In this section we compare 16 point defects in crystals that contain hafnium. With MACE-MPA-0 in MACE 0.3.16, we calculate their change in volume per atom and distance to the site's neighbours, which the table lists.

\begin{tabular}{lrrrr}
\hline
crystal & crystal structure & defect & change in volume (\%) & mean distance to neighbours (Å) \\
\hline
HfFe2 & cubic Laves & Cu-doped, cell of 24 atoms & -0.045 & 2.499 \\
Zr2HfTiSi4 & Pm & 12.5\% Nb & -0.849 & 2.735 \\
HfGa2Ag & P4/mmm & 12.5\% Pt & -0.745 & 2.877 \\
HfCr3N4 & Pm-3m & Nb-doped, cell of 32 atoms & 0.569 & 2.198 \\
Hf5Te4 & I4/m & P-doped, cell of 27 atoms & -1.175 & 2.696 \\
HfSi2 & Cmcm & 10\% Zr & 0.310 & 2.784 \\
HfO2 & P4\_2/nmc & Lu-doped, cell of 24 atoms & 1.388 & 2.217 \\
HfTiN2 & P3m1 & 16.7\% O & 0.523 & 2.281 \\
Hf5Ge3 & P6\_3/mcm & 5\% Ti & -0.879 & 2.760 \\
ZrHfN2 & P4/mmm & Mo-doped, cell of 32 atoms & -0.737 & 2.271 \\
ZrHfSi2O8 & I-4m2 & 25\% Al & 1.716 & 1.760 \\
ZrHf & WC type & 12.5\% Ta & -1.450 & 3.148 \\
Hf2CN & P4/mmm & H-doped, cell of 32 atoms & 0.348 & 2.356 \\
HfSnO4 & Pmn2\_1 & 12.5\% N & 0.824 & 2.113 \\
Ba2HfTiO6 & Fm-3m & Zr-doped, cell of 40 atoms & 0.476 & 2.130 \\
Zr2HfN3 & I4/mmm & 6.67\% C & 0.246 & 2.274 \\
\hline
\end{tabular}

The distance to the site's neighbours and the change in volume per atom mostly move in opposite directions: a larger distance to the site's neighbours usually comes with a smaller change in volume per atom. HfGa2Ag with 12.5% Pt does not follow this trend. Its distance to the site's neighbours is larger than that of P-doped Hf5Te4 (2.877 Å against 2.696 Å), but its change in volume per atom is larger (-0.745 % against -1.175 %). The change in volume per atom ranges from -1.450 % for ZrHf with 12.5% Ta up to 1.716 % for ZrHfSi2O8 with 25% Al. The 4 crystals that contain oxygen have a mean change in volume per atom of 1.101 %, while the others average -0.324 %.